The change in volume per atom and maximum atomic spin moment of 15 point defects in crystals that contain oxygen are tabulated below. I obtained them from calculations with PBEsol, carried out in VASP 6.6.1.

```
crystal    crystal structure                      defect  change in volume (%)  max. spin moment of an atom (μB)
LiTaO3                  Cmcm   F-doped, cell of 30 atoms                 0.195                             0.257
Al3InO6                   R3  Er-doped, cell of 40 atoms                 0.370                             2.877
TiO2                    Pbcn                    12.5% Ga                 0.395                             0.115
CrFeO3                   R-3  Ti-doped, cell of 40 atoms                 0.629                             3.683
Na2GeO3               Cmc2_1  Ga-doped, cell of 36 atoms                 0.727                             0.314
ZrHfO4                    Pc                     12.5% N                 0.972                             0.430
CsCuO2                  Cmcm                      25% Zn                 1.296                             0.198
LiInSi2O6               C2/c  Al-doped, cell of 40 atoms                 1.380                             0.304
Y2TaNbO8                  P2                     12.5% N                 1.603                             0.416
BeO                 P4_2/mnm                     12.5% N                 1.642                             0.497
MgAl2O4                 Cmcm  As-doped, cell of 70 atoms                 1.817                             0.355
ScBO3                   R-3c  Ni-doped, cell of 40 atoms                 2.184                             1.693
SmO                rock salt                      25% La                 2.607                             5.469
ZrO2                I4_1/amd   P-doped, cell of 30 atoms                 2.611                             0.307
Ta2O5                   C2/m                        5% P                 8.090                             0.336
```

Of all entries, SmO with 25% La shows the largest maximum atomic spin moment (5.469 μB), while TiO2 with 12.5% Ga shows the smallest maximum atomic spin moment (0.115 μB). Within this table, the maximum atomic spin moment does not follow the change in volume per atom in either direction. SmO with 25% La and P-doped ZrO2 differ little in change in volume per atom (2.607 % versus 2.611 %) and clearly in maximum atomic spin moment (5.469 μB versus 0.307 μB).